### The elastic constant C12, volume per atom and maximum zone-centre phonon frequency without LO shift of crystals of space group P4/mmm that contain phosphorus, calculated

For 9 crystals of space group P4/mmm that contain phosphorus, the table shows elastic constant C12, volume per atom and maximum zone-centre phonon frequency without LO shift. These are results of MACE-MPA-0 calculations run in MACE 0.3.16.

| crystal | C12 (GPa) | volume per atom (Å³) | max. phonon at Γ, no LO shift (cm⁻¹) |
|---|---|---|---|
| CoNiP2 | 142.66 | 11.447 | 283.22 |
| Zr2PC | 129.28 | 15.865 | 374.12 |
| GaAu5P | 82.77 | 18.251 | 155.54 |
| CaMgNb2P4 | 28.40 | 18.255 | 420.18 |
| YScP2 | 71.32 | 20.988 | 324.62 |
| LiPd4Bi2P | 33.83 | 24.602 | 282.95 |
| RbMg4As2P | 16.49 | 25.491 | 283.40 |
| Mg4PbBi2P2 | 34.38 | 28.674 | 359.21 |
| Ba3ZnP2Te | 33.46 | 36.967 | 406.90 |

The lowest elastic constant C12 is that of RbMg4As2P, 16.49 GPa. The highest is that of CoNiP2, 142.66 GPa. On the whole, the elastic constant C12 is lower where the volume per atom is larger.

Mg4PbBi2P2 and CaMgNb2P4 are an exception. The volume per atom of Mg4PbBi2P2, 28.674 Å³, exceeds that of CaMgNb2P4, 18.255 Å³, yet the elastic constant C12 of Mg4PbBi2P2 is higher: 34.38 GPa against 28.40 GPa. The volume per atom hardly differs between GaAu5P and CaMgNb2P4, 18.251 Å³ and 18.255 Å³. Their elastic constant C12 does: 82.77 GPa and 28.40 GPa. Taking the 3 crystals that contain magnesium, the elastic constant C12 averages 26.42 GPa, against 82.22 GPa for the remainder.

Whether every one of these crystals can actually be made is not something these calculations reveal. Some are known only on paper.